Calculated formation energy, minimum direct gap and mean nearest-neighbour distance of crystals that contain barium

We calculated the formation energy, minimum direct gap and mean nearest-neighbour distance for 6 crystals that contain barium with r2SCAN in VASP 6.6.1. The results are given in the table.

| crystal | structure | formation energy (eV/atom) | minimum direct gap (eV) | mean nearest-neighbour distance (Å) |
|---|---|---|---|---|
| Ba3SrNi4O8 | Imm2 | -2.091 | 0.8 | 2.07 |
| BaSr2Ti3O9 | P4/mmm | -3.480 | 2.5 | 2.12 |
| Ba3Sn2O7 | I4/mmm | -2.619 | 2.9 | 2.24 |
| BaZnSO | Cmcm | -2.075 | 3.0 | 2.29 |
| Ba3SbN | P6_3/mmc | -1.108 | 1.1 | 2.90 |
| BaPbPI | Pmm2 | -0.828 | 1.1 | 2.98 |

As a rule, though not without exceptions, the crystals with the larger mean nearest-neighbour distance were also those with the higher formation energy. For BaSr2Ti3O9 compared with Ba3SrNi4O8, the tendency was reversed. The mean nearest-neighbour distance was 2.12 Å against 2.07 Å, while the formation energy was -3.480 eV/atom against -2.091 eV/atom, so BaSr2Ti3O9 had the larger mean nearest-neighbour distance and still the lower formation energy. The mean nearest-neighbour distance was largest for BaPbPI and smallest for Ba3SrNi4O8, with values of 2.98 Å and 2.07 Å.